Calculated mean nearest-neighbour distance, elastic constant C12 and elastic constant C13 of crystals that contain bismuth

We look at the mean nearest-neighbour distance, elastic constant C12 and elastic constant C13 of 12 crystals that contain bismuth. The numbers are calculated, not measured. The method is SevenNet-0, and the program is SevenNet 0.13.0.

| crystal | structure | mean nearest-neighbour distance (Å) | C12 (GPa) | C13 (GPa) |
|---|---|---|---|---|
| Hg2BiI | P3m1 | 2.9467 | 23.7 | 25 |
| CuBiSe2 | R3m | 2.5858 | 39.2 | 31 |
| KBiO2 | R-3m | 2.5438 | 35.6 | 32 |
| Bi2SeO2 | I4/mmm | 2.5371 | 71.7 | 43 |
| LaAg2BiSe2O2 | P4mm | 2.5709 | 57.5 | 44 |
| Sr2ScBiO6 | P4/mmm | 2.2275 | 54.8 | 52 |
| AlBi3O6 | R3 | 2.0779 | 119.4 | 55 |
| InCo4Bi | P-6m2 | 2.4919 | 204.6 | 79 |
| GaIn2BiO6 | R3 | 2.1023 | 128.4 | 82 |
| TiAl2BiO6 | R3 | 1.9654 | 135.8 | 88 |
| GaFe6Bi | P-6m2 | 2.5128 | 90.8 | 89 |
| LuAl2BiO6 | P4/mmm | 2.0153 | 155.3 | 141 |

The largest mean nearest-neighbour distance in the table is that of Hg2BiI. The smallest is that of TiAl2BiO6. Crystals with a higher elastic constant C13 mostly have a smaller mean nearest-neighbour distance. This is a tendency, not a strict rule. GaFe6Bi and AlBi3O6 do not fit the tendency. GaFe6Bi has a higher elastic constant C13 (89 GPa, against 55 GPa for AlBi3O6). Its mean nearest-neighbour distance is larger all the same (2.5128 Å, against 2.0779 Å). TiAl2BiO6 and GaFe6Bi have nearly the same elastic constant C13: 88 GPa and 89 GPa. Their mean nearest-neighbour distance differs clearly: 1.9654 Å against 2.5128 Å.

Calculations of this kind do not show whether all of these crystals can be made. Some of them exist only on paper.